# Calculated lattice parameter a and density of crystals of space group Fm-3m that contain oxygen

For 13 crystals of space group Fm-3m that contain oxygen, we report the lattice parameter a and density as obtained from calculations with MACE-MPA-0, run in MACE 0.3.16. The mean atomic mass in the table is not a result of the calculations but follows directly from the chemical formula.

```json
[
  {"crystal": "Sc2ZrCoO6", "mean atomic mass (u)": 33.6, "a (Å)": 7.80, "density (g/cm³)": 4.702},
  {"crystal": "La2TiCoO6", "mean atomic mass (u)": 48.1, "a (Å)": 7.90, "density (g/cm³)": 6.466},
  {"crystal": "Sr2MgTeO6", "mean atomic mass (u)": 42.3, "a (Å)": 8.02, "density (g/cm³)": 5.453},
  {"crystal": "NaCa2OsO6", "mean atomic mass (u)": 38.9, "a (Å)": 8.05, "density (g/cm³)": 4.957},
  {"crystal": "Sr2VInO6", "mean atomic mass (u)": 43.7, "a (Å)": 8.06, "density (g/cm³)": 5.544},
  {"crystal": "ZrGe2SnO6", "mean atomic mass (u)": 45.1, "a (Å)": 8.19, "density (g/cm³)": 5.448},
  {"crystal": "Ba2MgIrO6", "mean atomic mass (u)": 58.7, "a (Å)": 8.20, "density (g/cm³)": 7.074},
  {"crystal": "HfNbSn2O6", "mean atomic mass (u)": 60.5, "a (Å)": 8.25, "density (g/cm³)": 7.156},
  {"crystal": "ZrHfPb2O6", "mean atomic mass (u)": 78.0, "a (Å)": 8.36, "density (g/cm³)": 8.854},
  {"crystal": "Ba2YRuO6", "mean atomic mass (u)": 56.1, "a (Å)": 8.45, "density (g/cm³)": 6.174},
  {"crystal": "MnNi6O8", "mean atomic mass (u)": 35.7, "a (Å)": 8.47, "density (g/cm³)": 5.845},
  {"crystal": "Ba2LaIrO6", "mean atomic mass (u)": 70.2, "a (Å)": 8.66, "density (g/cm³)": 7.172},
  {"crystal": "BaBiO3", "mean atomic mass (u)": 78.9, "a (Å)": 8.85, "density (g/cm³)": 7.564}
]
```

The lattice parameter a ranges from 7.80 Å for Sc2ZrCoO6 up to 8.85 Å for BaBiO3. As a rule, though not without exceptions, the crystals whose lattice parameter a is larger are also those whose density is higher.

An example that runs the other way is ZrGe2SnO6, whose lattice parameter a of 8.19 Å is larger than the 7.90 Å of La2TiCoO6, while its density, 5.448 g/cm³, is lower than the 6.466 g/cm³ found for La2TiCoO6. In addition, the data set shows MnNi6O8 with a larger lattice parameter a than Ba2MgIrO6 (8.47 Å and 8.20 Å, respectively), and MnNi6O8 still ends up with a lower density, 5.845 g/cm³ as opposed to 7.074 g/cm³. The 4 crystals that contain barium have a mean lattice parameter a of 8.54 Å, compared with 8.12 Å for the rest.